For 8 crystals that contain silicon, the band gaps were calculated with TPSS. The program used was VASP. The table below shows the results. The crystal structures were relaxed beforehand with a different method, PBE. The mean atomic mass follows from the chemical formula alone, so it is not a calculated result.

| crystal | structure | band gap (eV) | mean atomic mass (u) |
|---|---|---|---|
| V2SiN | P4/mmm | 0.0 | 35.99 |
| TaSi2BiO8 | I-4m2 | 1.8 | 47.84 |
| Y2Si2O7 | C2/m | 5.1 | 31.45 |
| Si3N4 | I-43d | 4.1 | 20.04 |
| TaSi2Ge2C | P3m1 | 0.0 | 65.73 |
| Zr6AlSiC4 | P-6m2 | 0.0 | 54.20 |
| Si5SnC6 | P3m1 | 0.7 | 27.60 |
| Si3GeO8 | C2/m | 3.7 | 23.74 |

The mean band gap is 0.2 eV for the 3 crystals that contain carbon and 2.9 eV for the crystals that do not. Crystals with a higher mean atomic mass mostly have a smaller band gap. This is a tendency, not a strict rule. Compare Y2Si2O7 and Si3GeO8. Y2Si2O7 has the higher mean atomic mass, 31.45 u against 23.74 u. Its band gap, however, is larger: 5.1 eV against 3.7 eV.